Listed below are 6 crystals that contain germanium together with their density and mean nearest-neighbour distance. These values were obtained from calculations with PBE performed in VASP.

| crystal | density (g/cm³) | mean nearest-neighbour distance (Å) |
|---|---|---|
| Mg8SiGe3 (Pm-3m) | 2.79 | 2.7660 |
| ScGeSbTe2Se2 (I-4m2) | 5.42 | 2.8385 |
| GeSb2Te3S (Imm2) | 5.53 | 2.7231 |
| SrGePbO4 (P2_12_12_1) | 6.28 | 1.9540 |
| HfGeO4 (P2_1/m) | 7.43 | 1.8733 |
| NiPdGe2 (Pmn2_1) | 8.45 | 2.4399 |

Crystals with a higher density generally had a smaller mean nearest-neighbour distance. A comparison of ScGeSbTe2Se2 and Mg8SiGe3 gave a contrary result: ScGeSbTe2Se2 had a higher density (5.42 g/cm³, against 2.79 g/cm³ for Mg8SiGe3), but its mean nearest-neighbour distance was larger (2.8385 Å, against 2.7660 Å). Of the crystals in the table, ScGeSbTe2Se2 had the largest mean nearest-neighbour distance, at 2.8385 Å, and HfGeO4 the smallest, at 1.8733 Å.